Using PBEsol as implemented in VASP, the band gap, density and volume per atom of 9 crystals that contain oxygen were calculated. The results are shown below. The mean atomic mass is taken from the formula of each crystal, not from the calculations.

```
crystal    structure  band gap (eV)  density (g/cm³)  volume per atom (Å³)  mean atomic mass (u)
CaMoO3          Cmcm          0.000              5.5                 11.06                 36.80
ReMoO6          P4mm          0.000              5.8                 13.51                 47.27
KNaTa2O6        Pmm2          2.155              6.9                 12.51                 52.00
TaSbP2O10       P4mm          0.000              4.1                 15.16                 37.47
MgSnO3            Cm          1.719              5.7                 11.12                 38.20
V2InAgO6      P4/mmm          0.000              6.5                 10.67                 42.06
VWO4            Cmmm          0.000              8.0                 10.40                 49.80
ZrHf2TiO8         P1          2.876              7.8                 11.03                 52.01
ZrHfTiO6        P3m1          1.889              7.5                 10.18                 45.95
```

TaSbP2O10 shows the largest volume per atom in the table (15.16 Å³), while the smallest belongs to ZrHfTiO6 (10.18 Å³). Crystals with a higher density mostly have a smaller volume per atom.

ReMoO6 goes against this trend. Its density is higher than that of CaMoO3, 5.8 g/cm³ against 5.5 g/cm³. Yet its volume per atom is larger, 13.51 Å³ against 11.06 Å³. That ReMoO6 is denser than CaMoO3 while having the larger volume per atom is explained by the mean atomic mass, which is 47.27 u for ReMoO6 and 36.80 u for CaMoO3. Density follows directly from mass divided by volume per atom.

Calculated with PBEsol, a band gap usually comes out below the measured value.